Calculated shear modulus, bulk modulus and density of states near the Fermi level for crystals of three elements

CP2K calculations at the PBE+D3(BJ) level provide the shear modulus, bulk modulus and density of states near the Fermi level listed here for 10 crystals of three elements.

| crystal | shear modulus (GPa) | bulk modulus (GPa) | DOS within 0.2 eV of the Fermi level (states/eV per atom) |
|---|---|---|---|
| LiAlAg2 (Heusler) | 40.7 | 87.6 | 0.3 |
| GePb4C3 (P-43m) | 35.3 | 60.3 | 0.1 |
| CdSnAs2 (R-3m) | 29.6 | 69.4 | 0.6 |
| Ca2LiGa (Heusler) | 24.0 | 31.1 | 0.6 |
| MgAuSn (half-Heusler) | 23.1 | 73.7 | 0.3 |
| Ca2LiIn (Heusler) | 21.8 | 30.2 | 0.6 |
| LiMgSn (half-Heusler) | 20.9 | 36.4 | 0.4 |
| LiInAg2 (Heusler) | 20.5 | 74.4 | 0.3 |
| LaZnCu (Imm2) | 17.3 | 66.2 | 0.7 |
| Cd2SbCl (R3m) | 4.3 | 26.2 | 0.2 |

Density of states near the Fermi level ranges from 0.1 states/eV per atom for GePb4C3 to 0.7 states/eV per atom for LaZnCu. No clear relation between shear modulus and density of states near the Fermi level can be seen in this table.